What follows is a table of 13 crystals of space group R3m. For each, the Fermi velocity and density of states near the Fermi level come from calculations with LDA, carried out in VASP. The crystal structures used here had been relaxed beforehand with a different method, r2SCAN.

| crystal | mean Fermi velocity (×10⁵ m/s) | DOS within 0.2 eV of the Fermi level (states/eV per atom) |
|---|---|---|
| CuGeAsSe | 4.3 | 0.17 |
| HfMoSiC | 3.4 | 0.36 |
| ZrMoSiC | 2.9 | 0.37 |
| WSiC2 | 3.5 | 0.39 |
| LiTiO2 | 3.9 | 0.39 |
| MoSiC2 | 3.1 | 0.39 |
| NbSiC2 | 3.3 | 0.47 |
| NaTiO2 | 3.2 | 0.48 |
| TiCuO2 | 3.0 | 0.50 |
| VSiC2 | 2.4 | 0.56 |
| ZrVC2 | 2.5 | 0.65 |
| TaNbSiC | 4.9 | 0.67 |
| NbMoSiC | 3.5 | 0.86 |

In this table, the density of states near the Fermi level and the Fermi velocity show no clear relation to each other. Of the crystals in the table, 3 contain niobium. Their mean density of states near the Fermi level is 0.67 states/eV per atom, against 0.43 states/eV per atom for the others. The density of states near the Fermi level ranges from 0.17 states/eV per atom for CuGeAsSe up to 0.86 states/eV per atom for NbMoSiC.